### Results for crystals that contain magnesium: Poisson's ratio, shear modulus, Debye temperature and longitudinal speed of sound

The table lists the Poisson's ratio, shear modulus, Debye temperature and longitudinal speed of sound of 6 crystals that contain magnesium, as calculated with SevenNet-0 in SevenNet 0.13.0.

```
crystal            Poisson's ratio  shear modulus (GPa)  elastic Debye temperature (K)  longitudinal speed of sound (km/s)
Mg2Sb2O7 (C2/m)              0.324                 33.0                            382                                 5.4
CaMg2CdSe4 (Cm)              0.358                 12.9                            205                                 4.0
MgZnIn4S8 (F-43m)            0.361                 19.1                            252                                 4.6
MgCd4HgSeS5 (Cm)             0.370                 13.9                            192                                 3.8
Mg6ZnSn (P4/mmm)             0.407                  8.0                            192                                 4.0
CaMg3Te8 (R-3)               0.415                  6.4                            122                                 3.0
```

Mg2Sb2O7 shows the highest shear modulus of the table and CaMg3Te8 the lowest. Where the shear modulus is higher, the Debye temperature is usually higher too. An exception is seen for MgCd4HgSeS5 and CaMg2CdSe4: MgCd4HgSeS5 has the higher shear modulus of the two (13.9 GPa against 12.9 GPa), yet its Debye temperature is lower (192 K against 205 K).